Films with (110) faces: ionisation energy, surface energy and mean nearest-neighbour distance

This entry collects calculated values of the ionisation energy, surface energy and mean nearest-neighbour distance for 14 films with (110) faces. All calculations were carried out in the unnamed plane-wave code at the PBEsol level.

```
crystal        crystal structure    film  ionisation energy (eV)  surface energy (J/m²)  mean nearest-neighbour distance (Å)
KNaSe(110)          half-Heusler  10.3 Å                     3.9                   0.23                                 2.97
CdTe(110)            zinc blende   9.2 Å                     5.3                   0.27                                 2.76
MgHgTe2(110)               I-42d   6.8 Å                     5.3                   0.28                                 2.75
AgGaS2(110)                I-42d   6.0 Å                     6.0                   0.44                                 2.28
LiF(110)               rock salt  15.6 Å                     7.2                   0.83                                 1.96
GeO2(110)                 rutile   6.3 Å                     8.1                   0.83                                 1.82
MgZnO2(110)               P4/mmm   8.5 Å                     4.6                   0.87                                 2.11
In2Ge2O7(110)               C2/m  15.7 Å                     7.4                   0.94                                 1.83
GaAlP2(110)                I-42d   9.6 Å                     5.5                   0.95                                 2.34
PaYO4(110)              I4_1/amd   3.8 Å                     5.4                   1.14                                 2.14
ScTaO4(110)                 P2/c  11.0 Å                     6.6                   1.48                                 1.91
AlWO4(110)                  C2/m  14.5 Å                     5.4                   1.56                                 1.87
TiPtGe(110)         half-Heusler  10.5 Å                     4.3                   2.16                                 2.51
AlN(110)             zinc blende  13.9 Å                     5.7                   2.43                                 1.86
```

In general, a higher ionisation energy goes together with a smaller mean nearest-neighbour distance in this set, although the relation is not strict. An exception is AgGaS2(110) compared with AlWO4(110): its ionisation energy is higher, 6.0 eV against 5.4 eV, yet its mean nearest-neighbour distance, 2.28 Å, is larger than the 1.87 Å of AlWO4(110). LiF(110) is a further exception when compared with AlN(110). Its ionisation energy is higher (7.2 eV, compared with 5.7 eV for AlN(110)), whereas its mean nearest-neighbour distance is larger (1.96 Å, compared with 1.86 Å). Averaged over the 3 crystals that contain germanium, the ionisation energy is 6.6 eV. For the others it is 5.5 eV. For MgHgTe2(110) and PaYO4(110) the ionisation energy is nearly identical (5.3 eV and 5.4 eV), while the mean nearest-neighbour distance differs noticeably (2.75 Å and 2.14 Å).